## On the formation energy, volume per atom, maximum atomic spin moment and band gap on the k-point mesh of crystals that contain oxygen

The following table lists 11 crystals that contain oxygen together with their formation energy, volume per atom, maximum atomic spin moment and band gap on the k-point mesh, values that were obtained from PBE+U calculations carried out in VASP. A gap below 0.1 eV counts as zero.

| crystal | formation energy (eV/atom) | volume per atom (Å³) | max. spin moment of an atom (μB) | gap on the k-point mesh (eV) |
|---|---|---|---|---|
| Sr3V2O8 (R-3m) | -3.02 | 14.73 | 0.0 | 3.72 |
| V3CrO4F4 (Ama2) | -2.80 | 11.49 | 3.0 | 1.56 |
| TlFeSi2O6 (C222) | -2.33 | 15.95 | 4.2 | 1.26 |
| SrV2Sb2O9 (Aea2) | -2.31 | 14.90 | 0.0 | 2.07 |
| SrNiGe2O6 (C2/c) | -2.27 | 12.87 | 1.8 | 2.90 |
| LuV4Ni3O12 (R-3) | -2.24 | 10.32 | 1.8 | 0.85 |
| MnCrBi2O6 (C2/c) | -1.89 | 12.69 | 3.9 | 0.96 |
| SrFeCo4O7 (Cmc2_1) | -1.64 | 12.44 | 4.3 | 0.45 |
| NiWBiO6 (C2/m) | -1.64 | 13.00 | 1.8 | 0.00 |
| CrHgO3 (P4/mbm) | -1.32 | 11.59 | 2.6 | 0.00 |
| Co4Pb2O9F2 (C2/m) | -1.30 | 11.72 | 2.5 | 0.00 |

As a rough tendency, rather than a strict rule, the formation energy is lower for those crystals whose band gap on the k-point mesh is larger. The comparison between SrNiGe2O6 and V3CrO4F4 does not fit this picture. The band gap on the k-point mesh of SrNiGe2O6 is 2.90 eV, larger than the 1.56 eV of V3CrO4F4, but the formation energy of SrNiGe2O6 is higher, at -2.27 eV/atom compared with -2.80 eV/atom. Of all the crystals listed, Co4Pb2O9F2 shows the highest formation energy (-1.30 eV/atom), while the lowest formation energy belongs to Sr3V2O8 (-3.02 eV/atom). Averaging the formation energy separately gives -2.59 eV/atom for the 4 crystals that contain vanadium and -1.77 eV/atom for the rest of the table.